The volume per atom, density of states near the Fermi level and density in the following table are calculated values. They were obtained with PBEsol in VASP for 19 crystals that contain carbon. The column with the mean atomic mass was not calculated in the simulations but taken from the formula of each crystal.

```
crystal              volume per atom (Å³)  DOS within 0.2 eV of the Fermi level (states/eV per atom)  density (g/cm³)  mean atomic mass (u)
La3YC (Pm-3m)                      28.867                                                      1.621             5.96                   104
Ti2Sn2Pb3C3 (P3m1)                 20.379                                                      0.753             8.07                    99
TiTa2MoC2 (P3m1)                   13.000                                                      0.577            11.28                    88
Nb2W2C3 (I4/mmm)                   11.780                                                      0.504            11.87                    84
Ca3Hf3Ge2C2 (P-4m2)                19.130                                                      0.475             7.16                    82
Hf2NbCN2 (Immm)                    11.305                                                      0.310            11.99                    82
TaNbSiC (R3m)                      13.946                                                      0.670             9.35                    78
Zr2Hf2PC3 (R-3m)                   13.743                                                      0.163             9.16                    76
TaNbCN (R-3m)                      10.833                                                      0.287            11.49                    75
Zr3Hf2C2N3 (Immm)                  11.991                                                      0.250             9.65                    70
ZrMoC (P31m)                       14.040                                                      0.619             7.85                    66
HfSi2SnC2 (Imm2)                   14.662                                                      0.197             7.12                    63
Ti2WCN2 (P3m1)                      9.683                                                      0.448             9.13                    53
Si2Ge3C (Imm2)                     17.606                                                      0.099             4.50                    48
SrGeCO (R3m)                       18.233                                                      1.157             4.29                    47
Ti4NbC2N3 (R3m)                     9.793                                                      0.377             5.94                    35
Li2Cr2CS (P4mm)                    11.700                                                      0.740             3.83                    27
LiAgB2C2 (P-3m1)                    8.590                                                      0.038             5.17                    27
AlC (P6_3/mmc)                     11.367                                                      0.485             2.85                    19
```

As a tendency, a crystal with a higher mean atomic mass also has a higher density. One exception is La3YC, whose mean atomic mass of 104 u is higher than the 75 u of TaNbCN, whilst its density, 5.96 g/cm³, is lower than 11.49 g/cm³. Although the atoms of La3YC are heavier than those of TaNbCN, they occupy more space (28.867 Å³ per atom against 10.833 Å³). Since density is mean atomic mass over volume per atom, this explains why La3YC has the lower density.